## Crystals of space group Pmc2_1 that contain sulfur: lattice parameter b, mean nearest-neighbour distance and lattice parameter c

For 6 crystals of space group Pmc2_1 that contain sulfur we ran Stillinger-Weber calculations in LAMMPS 22 Jul 2025. The table shows the resulting lattice parameter b, mean nearest-neighbour distance and lattice parameter c. The mean atomic mass in the table is not a calculated result. It follows directly from the formula.

| crystal | mean atomic mass (u) | b (Å) | mean nearest-neighbour distance (Å) | c (Å) |
|---|---|---|---|---|
| Hg2SeS | 128 | 7.319 | 2.5617 | 6.89 |
| Cd2SeS | 84 | 7.287 | 2.5520 | 6.86 |
| CdHgS2 | 94 | 7.163 | 2.5293 | 6.75 |
| ZnCdSeS | 72 | 7.037 | 2.4442 | 6.64 |
| CdZnS2 | 60 | 6.827 | 2.3910 | 6.50 |
| Zn2SeS | 60 | 6.834 | 2.3847 | 6.42 |

Hg2SeS comes out on top in lattice parameter b, at 7.319 Å, while CdZnS2 sits at the bottom with 6.827 Å. If you compare pairs of crystals, the one with the larger lattice parameter b mostly also has the larger mean nearest-neighbour distance. Not every pair follows this. For Zn2SeS the lattice parameter b is 6.834 Å and the mean nearest-neighbour distance is 2.3847 Å. For CdZnS2 they are 6.827 Å and 2.3910 Å. So the larger lattice parameter b here comes with the smaller mean nearest-neighbour distance. In the series Zn2SeS 6.834 Å, Cd2SeS 7.287 Å, Hg2SeS 7.319 Å, only one element changes, moving down a group, and the lattice parameter b increases every time. The 3 crystals that contain zinc have a mean lattice parameter b of 6.899 Å. For the others the mean is 7.256 Å.